For 19 films with (11-20) faces, the surface energy and mean nearest-neighbour distance given here were computed at the PET-MAD-S 1.6 level using UPET.

```
crystal             crystal structure    film  surface energy (J/m²)  mean nearest-neighbour distance (Å)
Hg2TeSe(11-20)                   P3m1  11.2 Å                    0.1                                 2.69
AlBSbAs(11-20)                   P3m1   7.5 Å                    0.2                                 2.25
MgCdTe2(11-20)                   P3m1  11.4 Å                    0.3                                 2.77
LiSbTe2(11-20)                  P-3m1   8.5 Å                    0.3                                 2.78
Mg2Cd2HgS5(11-20)                 R3m   4.1 Å                    0.4                                 2.41
Al2GaIn2Sb5(11-20)                R3m   4.5 Å                    0.5                                 2.67
In3AsP2(11-20)                   P3m1   8.5 Å                    0.6                                 2.54
NaYF4(11-20)                     R-3m   5.9 Å                    0.7                                 2.19
Y4CdAs4S(11-20)                   R3m   9.0 Å                    0.7                                 2.66
Al2AsP(11-20)                    P3m1  11.8 Å                    0.8                                 2.37
GaInF6(11-20)                     R-3   7.8 Å                    0.8                                 1.88
AlCu(11-20)                      R-3m   8.3 Å                    1.4                                 2.53
CoSi2(11-20)                CdI2 type   5.6 Å                    1.4                                 2.23
LiMoO2(11-20)                    R-3m   6.9 Å                    1.7                                 2.01
Cr2GaC(11-20)                P6_3/mmc   4.3 Å                    2.5                                 2.06
TiNbAlC(11-20)                  P-3m1   4.6 Å                    2.7                                 2.23
Zr2CN(11-20)                     R-3m   9.8 Å                    3.2                                 2.21
ScTaC2(11-20)                    R-3m   4.8 Å                    3.6                                 2.17
TiTa3C3(11-20)                    R3m   4.6 Å                    3.7                                 2.06
```

Among the crystals listed, LiSbTe2(11-20) has the largest mean nearest-neighbour distance, at 2.78 Å, while GaInF6(11-20) has the smallest, at 1.88 Å. Taken as a whole, the entries with a larger mean nearest-neighbour distance show a lower surface energy in most cases. The trend does not hold for Zr2CN(11-20) and GaInF6(11-20). Although the mean nearest-neighbour distance of Zr2CN(11-20) is larger (2.21 Å compared with 1.88 Å), its surface energy of 3.2 J/m² is higher than the 0.8 J/m² of GaInF6(11-20). For NaYF4(11-20) the mean nearest-neighbour distance is 2.19 Å and the surface energy 0.7 J/m². For ScTaC2(11-20) the values are 2.17 Å and 3.6 J/m², so only the surface energy differs appreciably.